We calculated the Debye temperature, bulk modulus and volume per atom of 16 crystals of space group P-3m1 that contain sulfur at the MACE-MPA-0 level with MACE. The values are listed in the table below. The mean atomic mass is fixed by the chemical formula and is therefore not a result of the calculations.

| crystal | elastic Debye temperature (K) | mean atomic mass (u) | bulk modulus (GPa) | volume per atom (Å³) |
|---|---|---|---|---|
| Sn3Te2S | 197.32 | 107.23 | 42.4 | 30.0 |
| SnPb2S3 | 211.73 | 104.88 | 50.9 | 26.5 |
| Sn3SeS2 | 219.15 | 83.20 | 53.2 | 26.0 |
| Sn6SeS5 | 226.09 | 79.29 | 55.5 | 25.6 |
| CdPb2S3 | 194.45 | 103.83 | 56.3 | 24.8 |
| Ba3CaRu2S9 | 211.60 | 62.85 | 60.9 | 24.4 |
| Y3Sb2S | 285.96 | 90.38 | 63.6 | 27.0 |
| Ge3Se2S | 299.08 | 67.98 | 64.0 | 21.9 |
| Sr3SO2 | 357.63 | 54.49 | 65.1 | 20.7 |
| Cd3SeS2 | 257.67 | 80.05 | 65.5 | 21.8 |
| Sc3Sb2S | 332.99 | 68.41 | 67.4 | 22.8 |
| Zn2PbS3 | 243.12 | 72.36 | 70.8 | 19.7 |
| CoNiS2 | 240.76 | 45.44 | 114.8 | 13.1 |
| Zr4SeC2S | 511.75 | 62.49 | 160.6 | 16.1 |
| Nb3CS2 | 433.01 | 59.14 | 167.2 | 14.4 |
| Ta3Nb3C2S4 | 294.68 | 81.15 | 173.9 | 14.5 |

The values of Debye temperature span the interval between 194.45 K, for CdPb2S3, and 511.75 K, for Zr4SeC2S. There is a broad tendency for the bulk modulus to increase with the Debye temperature: entries with a higher Debye temperature mostly show a higher bulk modulus. Ge3Se2S and CoNiS2 provide a counterexample. The Debye temperature of Ge3Se2S is higher (299.08 K against 240.76 K), but the bulk modulus of Ge3Se2S is lower (64.0 GPa against 114.8 GPa). Ge3Se2S and Ta3Nb3C2S4 have almost the same Debye temperature (299.08 K and 294.68 K) but clearly different values of bulk modulus (64.0 GPa and 173.9 GPa).